This table covers 11 crystals of space group R3m that contain nitrogen. Its columns give the Fermi velocity and lattice parameter c. The numbers come from r2SCAN calculations run in the unnamed code.

```
crystal  mean Fermi velocity (×10⁵ m/s)    c (Å)
ZrWSiN                              3.5  18.9724
Zr2CN                               4.8  17.3202
Hf2CN                               5.5  17.0650
ZrHfCN                              8.8  16.0210
Ti2CN                               4.3  16.0145
ZrNbCN                              6.7  15.8049
ZrTaCN                              7.6  15.8029
ZrTiCN                              6.8  15.4761
TaMoN                               3.7  15.2845
VWCN                                4.7  14.8008
TiMoN                               4.2  14.3251
```

Let us start with the Fermi velocity. ZrHfCN has the highest Fermi velocity in the table, at 8.8 ×10⁵ m/s. ZrWSiN has the lowest, at 3.5 ×10⁵ m/s. We looked for a connection between the Fermi velocity and the lattice parameter c. In this table, none is clearly visible. Let us compare averages. The 8 crystals that contain carbon have a mean Fermi velocity of 6.2 ×10⁵ m/s. The rest have a mean Fermi velocity of 3.8 ×10⁵ m/s. Follow the Fermi velocity along Ti2CN 4.3 ×10⁵ m/s, Zr2CN 4.8 ×10⁵ m/s, Hf2CN 5.5 ×10⁵ m/s. It increases each time the changing element moves one row down its group.